## A table of densities of states near the Fermi level for crystals that contain cadmium

Using CP2K 2026.2 with PBEsol, the densities of states near the Fermi level were calculated for 14 crystals that contain cadmium. The table below shows what came out. Unlike the other columns, the mean atomic mass needs no calculation of this kind. We can work it out from the formula alone.

```json
[
  {"crystal": "ZnCdW2O6", "structure": "R32", "DOS within 0.2 eV of the Fermi level (states/eV per atom)": 0.39, "mean atomic mass (u)": 64},
  {"crystal": "Ga4CdNiBi4", "structure": "C222", "DOS within 0.2 eV of the Fermi level (states/eV per atom)": 0.53, "mean atomic mass (u)": 129},
  {"crystal": "CdFeNiPb", "structure": "P4mm", "DOS within 0.2 eV of the Fermi level (states/eV per atom)": 0.81, "mean atomic mass (u)": 109},
  {"crystal": "Cd3SeO2", "structure": "P-3m1", "DOS within 0.2 eV of the Fermi level (states/eV per atom)": 0.14, "mean atomic mass (u)": 75},
  {"crystal": "Al4CdPt", "structure": "R-3m", "DOS within 0.2 eV of the Fermi level (states/eV per atom)": 0.31, "mean atomic mass (u)": 69},
  {"crystal": "Ca2CdPd2", "structure": "Immm", "DOS within 0.2 eV of the Fermi level (states/eV per atom)": 0.41, "mean atomic mass (u)": 81},
  {"crystal": "CdFeIrPb", "structure": "P4mm", "DOS within 0.2 eV of the Fermi level (states/eV per atom)": 0.82, "mean atomic mass (u)": 142},
  {"crystal": "LiCd", "structure": "R-3m", "DOS within 0.2 eV of the Fermi level (states/eV per atom)": 0.35, "mean atomic mass (u)": 60},
  {"crystal": "BaMgCd2O4", "structure": "P4/mmm", "DOS within 0.2 eV of the Fermi level (states/eV per atom)": 0.11, "mean atomic mass (u)": 56},
  {"crystal": "BaCaCd2O4", "structure": "P4/mmm", "DOS within 0.2 eV of the Fermi level (states/eV per atom)": 0.11, "mean atomic mass (u)": 58},
  {"crystal": "HgCdTe2", "structure": "P4/mmm", "DOS within 0.2 eV of the Fermi level (states/eV per atom)": 0.49, "mean atomic mass (u)": 142},
  {"crystal": "Cd2Cu2SeS3", "structure": "Cm", "DOS within 0.2 eV of the Fermi level (states/eV per atom)": 0.52, "mean atomic mass (u)": 66},
  {"crystal": "SrCdO2", "structure": "P4/mmm", "DOS within 0.2 eV of the Fermi level (states/eV per atom)": 0.08, "mean atomic mass (u)": 58},
  {"crystal": "CdSnP2", "structure": "R3m", "DOS within 0.2 eV of the Fermi level (states/eV per atom)": 0.14, "mean atomic mass (u)": 73}
]
```

In this table, a higher mean atomic mass mostly comes with a higher density of states near the Fermi level. We should read this as a tendency, since not every pair of crystals follows it. We can see an exception when we compare Cd3SeO2 with ZnCdW2O6. Cd3SeO2 has the higher mean atomic mass (75 u against 64 u), and yet its density of states near the Fermi level of 0.14 states/eV per atom is lower than the 0.39 states/eV per atom of ZnCdW2O6. Among these crystals, the density of states near the Fermi level is highest for CdFeIrPb, where it reaches 0.82 states/eV per atom. It is lowest for SrCdO2, at 0.08 states/eV per atom.